Mean nearest-neighbour distance, band gap and work function for films with (010) faces: calculated values

Below, the mean nearest-neighbour distance, band gap and work function are listed for 10 films with (010) faces. These values were obtained from calculations with r2SCAN in VASP.

```json
[
  {"crystal": "TiSi(010)", "crystal structure": "Cmmm", "film": "6.2 Å", "mean nearest-neighbour distance (Å)": 2.6303, "band gap (eV)": 0.00, "work function (eV)": 3.558},
  {"crystal": "IrWO4(010)", "crystal structure": "Cmmm", "film": "6.7 Å", "mean nearest-neighbour distance (Å)": 1.9648, "band gap (eV)": 0.00, "work function (eV)": 5.363},
  {"crystal": "NiRuGe2(010)", "crystal structure": "Pmn2_1", "film": "11.2 Å", "mean nearest-neighbour distance (Å)": 2.3942, "band gap (eV)": 0.00, "work function (eV)": 4.512},
  {"crystal": "NiPdSi2(010)", "crystal structure": "Pmmn", "film": "9.9 Å", "mean nearest-neighbour distance (Å)": 2.3485, "band gap (eV)": 0.00, "work function (eV)": 4.793},
  {"crystal": "RuSb2(010)", "crystal structure": "Pnnm", "film": "16.7 Å", "mean nearest-neighbour distance (Å)": 2.6132, "band gap (eV)": 0.00, "work function (eV)": 4.766},
  {"crystal": "ZrNi(010)", "crystal structure": "Cmcm", "film": "4.9 Å", "mean nearest-neighbour distance (Å)": 2.6040, "band gap (eV)": 0.00, "work function (eV)": 3.580},
  {"crystal": "IrAs2(010)", "crystal structure": "P2_1/c", "film": "9.1 Å", "mean nearest-neighbour distance (Å)": 2.3990, "band gap (eV)": 0.00, "work function (eV)": 4.982},
  {"crystal": "NiPdGe2(010)", "crystal structure": "Pmc2_1", "film": "12.0 Å", "mean nearest-neighbour distance (Å)": 2.3998, "band gap (eV)": 0.00, "work function (eV)": 4.252},
  {"crystal": "Cu5Pt(010)", "crystal structure": "Cmmm", "film": "21.5 Å", "mean nearest-neighbour distance (Å)": 2.5418, "band gap (eV)": 0.00, "work function (eV)": 4.517},
  {"crystal": "Ag2PdO2(010)", "crystal structure": "Immm", "film": "4.5 Å", "mean nearest-neighbour distance (Å)": 2.1439, "band gap (eV)": 0.00, "work function (eV)": 4.964}
]
```

The mean nearest-neighbour distance and the work function broadly run in opposite directions: the crystals with a larger mean nearest-neighbour distance mostly have a smaller work function. An exception is seen with RuSb2(010) and NiPdGe2(010): RuSb2(010) has the larger mean nearest-neighbour distance (2.6132 Å against 2.3998 Å), yet its work function (4.766 eV) is larger than that of NiPdGe2(010) (4.252 eV). A further exception is found for IrAs2(010) and NiPdSi2(010): IrAs2(010) has the larger mean nearest-neighbour distance (2.3990 Å against 2.3485 Å), yet its work function is larger than that of NiPdSi2(010) (4.982 eV against 4.793 eV). Of all crystals listed, TiSi(010) has the largest mean nearest-neighbour distance, at 2.6303 Å, and IrWO4(010) the smallest, at 1.9648 Å.